# Sheets that contain manganese with their computed layer spacing and mean nearest-neighbour distance

This entry collects 7 sheets that contain manganese. For each one, the layer spacing and mean nearest-neighbour distance were calculated with PET-OMat-S+D3(BJ), and the runs were done in UPET 0.3.1.

```json
[
  {"crystal": "MnReS4", "layer spacing (Å)": 5.88, "mean nearest-neighbour distance (Å)": 2.28},
  {"crystal": "MnC2O6", "layer spacing (Å)": 4.90, "mean nearest-neighbour distance (Å)": 1.36},
  {"crystal": "MnBiSbTe4", "layer spacing (Å)": 13.39, "mean nearest-neighbour distance (Å)": 2.95},
  {"crystal": "MnBi2Te4", "layer spacing (Å)": 13.45, "mean nearest-neighbour distance (Å)": 2.98},
  {"crystal": "MnS2", "layer spacing (Å)": 5.76, "mean nearest-neighbour distance (Å)": 2.23},
  {"crystal": "MnBi2Te2Se2", "layer spacing (Å)": 13.18, "mean nearest-neighbour distance (Å)": 2.87},
  {"crystal": "MgMn2O8", "layer spacing (Å)": 6.01, "mean nearest-neighbour distance (Å)": 1.64}
]
```

Of all entries, MnBi2Te4 has the largest mean nearest-neighbour distance (2.98 Å) and MnC2O6 has the smallest mean nearest-neighbour distance (1.36 Å). The layer spacing mostly follows the mean nearest-neighbour distance. Crystals whose mean nearest-neighbour distance is larger generally show a larger layer spacing. The trend does not hold for MnReS4 compared with MgMn2O8. Although MnReS4 has the larger mean nearest-neighbour distance, 2.28 Å against 1.64 Å, its layer spacing of 5.88 Å is smaller than the 6.01 Å of MgMn2O8.